Calculations with PET-MAD-S 1.6 in UPET 0.3.1 were carried out for 16 crystals that contain indium, and the resulting mean nearest-neighbour distance, shear modulus and bulk modulus are tabulated below.

```
crystal             mean nearest-neighbour distance (Å)  shear modulus (GPa)  bulk modulus (GPa)
Sc3In2N5 (I4/mmm)                                 2.248               128.61              190.54
Zr3InN4 (Pm-3m)                                   2.310               115.78              209.66
Sc2Ga2InN5 (R-3m)                                 2.186               110.24              218.24
InN (rock salt)                                   2.326               105.89              187.44
InSi2SbO8 (I-4m2)                                 1.707                98.49              203.87
Y6GaInC2 (Fm-3m)                                  2.642                63.51               87.94
Al2Ga3InAs4P2 (Pm)                                2.418                39.67               66.88
AlGa4InAs6 (C222)                                 2.473                37.29               62.46
CaZrIn10Rh2 (Pmmm)                                2.855                33.49               67.64
Ga3InSb2P2 (Fmm2)                                 2.489                33.35               57.66
GaInAg2O4 (P-3m1)                                 2.081                33.09              133.83
In4As2PN (P-42m)                                  2.376                28.88               72.28
In5Sb2As2P (R3m)                                  2.663                23.37               51.04
InSe (rock salt)                                  2.933                21.88               51.95
In4BiP3 (I4mm)                                    2.716                13.73               34.09
In2AgBiSe2 (I-4m2)                                2.696                12.69               42.71
```

- InSe has the largest mean nearest-neighbour distance of the table, 2.933 Å, and InSi2SbO8 the smallest, 1.707 Å.
- Where the mean nearest-neighbour distance is larger, the bulk modulus is usually lower.
- An exception is Zr3InN4: its mean nearest-neighbour distance is larger than that of GaInAg2O4 (2.310 Å against 2.081 Å), yet its bulk modulus is higher (209.66 GPa against 133.83 GPa).
- In addition, Y6GaInC2 deviates from the tendency when compared with Al2Ga3InAs4P2. Its mean nearest-neighbour distance is larger (2.642 Å compared with 2.418 Å), whereas its bulk modulus is higher than that of Al2Ga3InAs4P2 (87.94 GPa compared with 66.88 GPa).